Calculated with LDA in GPAW, the band gaps of 17 crystals that contain chlorine are summarized in the following table. Prior to these calculations, all structures were relaxed with PBEsol. The mean atomic mass is not a calculated quantity but follows directly from the chemical formula.

| crystal | mean atomic mass (u) | band gap (eV) |
|---|---|---|
| ZnCl2 (Pna2_1) | 45 | 3.821 |
| Na4TlBrCl4 (R-3m) | 52 | 3.293 |
| Cs4TiGeCl12 (R-3m) | 60 | 2.175 |
| CsRbSCl6 (P4/nmm) | 51 | 2.150 |
| Cs2GeCl6 (Fm-3m) | 61 | 1.973 |
| Cu5PS4Cl2 (Amm2) | 46 | 1.196 |
| CsKAgSbCl6 (P4/nmm) | 61 | 1.067 |
| CsRbIn2BrCl5 (Imm2) | 71 | 1.016 |
| Mg2PCl (P-6m2) | 29 | 0.988 |
| Cu3TeS3Cl (R3m) | 56 | 0.725 |
| Na2PClO8 (P3) | 20 | 0.000 |
| FeBiCl (Pmn2_1) | 100 | 0.000 |
| Ag3ClF2 (I4/mmm) | 66 | 0.000 |
| KTiPCl (R3m) | 38 | 0.000 |
| Cs2MoCl6 (Fm-3m) | 64 | 0.000 |
| NiAgSbCl (R3m) | 81 | 0.000 |
| ScV2N2Cl (P-6m2) | 35 | 0.000 |

For these crystals, knowing the band gap gives little indication of the mean atomic mass. As is usual for LDA, the calculated band gaps tend to be smaller than those measured.